With r2SCAN+rVV10 in VASP 6.6.1, the minimum direct gap and electron affinity were calculated for 8 films that contain tellurium, and the table collects the results. The geometries come from an earlier relaxation with PBE.

```
crystal             crystal structure    film  minimum direct gap (eV)  electron affinity (eV)
GeSnTeSe(11-20)                   R3m  19.1 Å                      0.6                    4.17
CdTe(10-10)                  wurtzite  16.2 Å                      1.4                    4.13
Ge2Sb2Te5(010)                     Cm  12.2 Å                      0.6                    4.12
Zn4TeSe2S(11-20)                 P3m1  10.2 Å                      2.0                    3.64
Pb5TeS4(110)                     C2/m   8.2 Å                      1.4                    3.45
MgZnTe2(11-20)                   P3m1   6.7 Å                      2.7                    3.23
Mg2BeCd2Te5(11-20)                R3m   4.5 Å                      2.9                    3.15
BaTe(110)                   rock salt  12.5 Å                      1.5                    2.52
```

On the whole, the electron affinity falls as the minimum direct gap rises, though not in every case. An exception is MgZnTe2(11-20): its minimum direct gap is larger than that of BaTe(110) (2.7 eV against 1.5 eV), yet its electron affinity is larger (3.23 eV against 2.52 eV).